## Films that contain barium: mean nearest-neighbour distance, work function and density of states near the Fermi level

The following mean nearest-neighbour distance, work function and density of states near the Fermi level of 6 films that contain barium come from calculations I ran in Quantum ESPRESSO 7.5 with LDA.

<table>
<tr><th>crystal</th><th>crystal structure</th><th>film</th><th>mean nearest-neighbour distance (Å)</th><th>work function (eV)</th><th>DOS within 0.2 eV of the Fermi level (states/eV per atom)</th></tr>
<tr><td>BaSrCuO3(010)</td><td>Imm2</td><td>6.0 Å</td><td>2.1000</td><td>3.43</td><td>0.32</td></tr>
<tr><td>Ba3La2Si10(11-20)</td><td>–</td><td>10 Å, La at the surface</td><td>2.6835</td><td>4.08</td><td>0.46</td></tr>
<tr><td>BaZrGe2(100)</td><td>Pmn2_1</td><td>5.8 Å</td><td>2.7511</td><td>3.19</td><td>0.52</td></tr>
<tr><td>BaSi2(11-20)</td><td>–</td><td>10 Å, Ba at the surface</td><td>2.7003</td><td>3.32</td><td>0.32</td></tr>
<tr><td>Ba3Sr2Si10(11-20)</td><td>–</td><td>10 Å, Sr at the surface</td><td>2.6990</td><td>3.74</td><td>0.34</td></tr>
<tr><td>Ba3Sc2Si10(11-20)</td><td>–</td><td>10 Å, Sc at the surface</td><td>2.6582</td><td>4.86</td><td>0.51</td></tr>
</table>

The mean nearest-neighbour distance ranges from 2.1000 Å for BaSrCuO3(010) to 2.7511 Å for BaZrGe2(100). Crystals with a larger mean nearest-neighbour distance mostly have a smaller work function. Ba3La2Si10(11-20) goes against this. Its mean nearest-neighbour distance is larger than that of BaSrCuO3(010) (2.6835 Å against 2.1000 Å), yet its work function is larger (4.08 eV against 3.43 eV).